Crystals that contain zinc and their computed band gap, mean nearest-neighbour distance and effective electron mass

For 8 crystals that contain zinc, the following table gives the band gap, mean nearest-neighbour distance and effective electron mass. These values come from calculations with r2SCAN, carried out in the unnamed plane-wave code.

\begin{tabular}{lrrr}
\hline
crystal & band gap (eV) & mean nearest-neighbour distance (Å) & electron mass (mₑ) \\
\hline
Na4Zn4AsP3 (P-43m) & 0.9 & 2.644 & 0.07 \\
CaZnO2 (P-4m2) & 1.7 & 2.067 & 0.29 \\
ZnP2 (Pna2\_1) & 1.7 & 2.234 & 0.49 \\
MgZnCdTe3 (Imm2) & 1.8 & 2.738 & 0.14 \\
Zn6TeS5 (C2) & 2.2 & 2.359 & 0.19 \\
MgZn5Se2S4 (P3m1) & 2.2 & 2.358 & 0.19 \\
ZnCN2 (R-3m) & 2.5 & 1.462 & 0.67 \\
ZnSiO3 (Pbcm) & 4.0 & 1.683 & 0.47 \\
\hline
\end{tabular}

The table suggests that the mean nearest-neighbour distance runs against the effective electron mass, so that a larger effective electron mass generally goes along with a smaller mean nearest-neighbour distance. Compare ZnP2 with CaZnO2: ZnP2 has the larger effective electron mass, 0.49 mₑ against 0.29 mₑ, while its mean nearest-neighbour distance of 2.234 Å is larger than the 2.067 Å of CaZnO2. The two ends of the table in mean nearest-neighbour distance are MgZnCdTe3, with 2.738 Å, and ZnCN2, with 1.462 Å, the former having the largest mean nearest-neighbour distance and the latter the smallest mean nearest-neighbour distance.